We ran LDA calculations in CP2K 2026.2 for 9 crystals of space group I4/mcm that contain selenium, and the table shows the resulting lattice parameter a and formation energy. Unlike the other columns, the mean atomic mass is worked out from the formula alone.

| crystal | a (Å) | formation energy (eV/atom) | mean atomic mass (u) |
|---|---|---|---|
| CsInSe2 | 8.4000 | −0.9207 | 101 |
| InTlSe2 | 7.9020 | −0.4850 | 119 |
| KInSe2 | 7.8659 | −0.9201 | 78 |
| TlSe | 7.8501 | −0.2396 | 142 |
| InSe | 7.8437 | −0.4130 | 97 |
| AlInSe2 | 7.5714 | −0.2064 | 75 |
| NaInSe2 | 7.5372 | −0.7843 | 74 |
| Na3SeO4F | 6.3723 | −1.7074 | 26 |
| SnSe2 | 6.2769 | −0.1746 | 92 |

On the whole, lattice parameter a and mean atomic mass rise together here: a larger lattice parameter a usually comes with a higher mean atomic mass. One exception is CsInSe2. Its lattice parameter a is larger than that of TlSe (8.4000 Å against 7.8501 Å), yet its mean atomic mass is lower (101 u against 142 u). The same happens with KInSe2 and InSe. Although KInSe2 has a larger lattice parameter a than InSe (7.8659 Å versus 7.8437 Å), its mean atomic mass of 78 u is lower than that of InSe, which is 97 u.